Calculated formation energy, volume per atom, density and minimum direct gap of crystals that contain chlorine

For 7 crystals that contain chlorine, the formation energy, volume per atom, density and minimum direct gap were calculated with r2SCAN in GPAW and are given below.

| crystal | structure | formation energy (eV/atom) | volume per atom (Å³) | density (g/cm³) | minimum direct gap (eV) |
|---|---|---|---|---|---|
| KNaCl2 | P4/mmm | −2.117 | 27.0 | 2.0 | 5.51 |
| Cs2AgBiCl6 | Fm-3m | −1.589 | 31.5 | 4.2 | 3.15 |
| Cs2AuSbCl6 | Fm-3m | −1.391 | 30.6 | 4.3 | 1.67 |
| CsAgCl2 | P4/nmm | −1.469 | 31.6 | 4.1 | 3.11 |
| CsRbPdBr5Cl | Imm2 | −1.318 | 32.7 | 4.3 | 0.83 |
| CaCl2 | Pnnm | −2.733 | 27.9 | 2.2 | 6.03 |
| Na2LiScCl6 | Fm-3m | −2.129 | 24.1 | 2.1 | 4.24 |

Crystals that contain caesium, 4 in total, average 4.2 g/cm³ in density. The remaining crystals average 2.1 g/cm³. Where the minimum direct gap is larger, the density is usually lower. The trend does not hold for Cs2AgBiCl6 compared with CsAgCl2. With a minimum direct gap of 3.15 eV against 3.11 eV, Cs2AgBiCl6 still has the higher density, 4.2 g/cm³ against 4.1 g/cm³.